The following 11 films that contain selenium are listed with their ionisation energy, electron affinity and minimum direct gap, as calculated in GPAW with LDA. Structures: relaxed with r2SCAN prior to these calculations.

| crystal | crystal structure | film | ionisation energy (eV) | electron affinity (eV) | minimum direct gap (eV) |
|---|---|---|---|---|---|
| KHgSe(001) | C2/m | 21.7 Å | 3.56 | 2.83 | 0.8 |
| Pb2SeS(100) | P4/nmm | 8.5 Å | 4.80 | 3.75 | 1.1 |
| Pb2TeSe(110) | P4mm | 6.3 Å | 4.75 | 3.79 | 1.0 |
| PbSe(001) | rock salt | 15.6 Å | 4.61 | 3.94 | 0.7 |
| MgCd2Te2Se(11-20) | P3m1 | 8.9 Å | 5.73 | 4.14 | 1.6 |
| BiSeI(010) | Pnma | 8.5 Å | 6.07 | 4.26 | 1.9 |
| Cd2TeSe(100) | Pmn2_1 | 8.9 Å | 5.79 | 4.39 | 1.4 |
| Mg3HgSe2S2(11-20) | P3m1 | 10.4 Å | 6.06 | 4.39 | 1.7 |
| Cs2SeBr6(111) | Fm-3m | 12.3 Å | 6.35 | 4.48 | 1.9 |
| BeCdHgSe3(11-20) | P3m1 | 6.1 Å | 5.90 | 4.49 | 1.4 |
| GaTlSe2(100) | I4/mcm | 15.9 Å | 5.95 | 5.39 | 0.6 |

- GaTlSe2(100) has the largest electron affinity in the table (5.39 eV), KHgSe(001) the smallest (2.83 eV).
- Electron affinity and ionisation energy tend to rise together: where electron affinity is larger, ionisation energy is mostly higher.
- The tendency does not hold for BeCdHgSe3(11-20) and BiSeI(010). Although the electron affinity of BeCdHgSe3(11-20) (4.49 eV) is larger than that of BiSeI(010) (4.26 eV), its ionisation energy (5.90 eV) is lower than that of BiSeI(010) (6.07 eV).
- PbSe(001) and Pb2SeS(100) form another exception: PbSe(001) has the larger electron affinity (3.94 eV against 3.75 eV), yet its ionisation energy is lower (4.61 eV against 4.80 eV).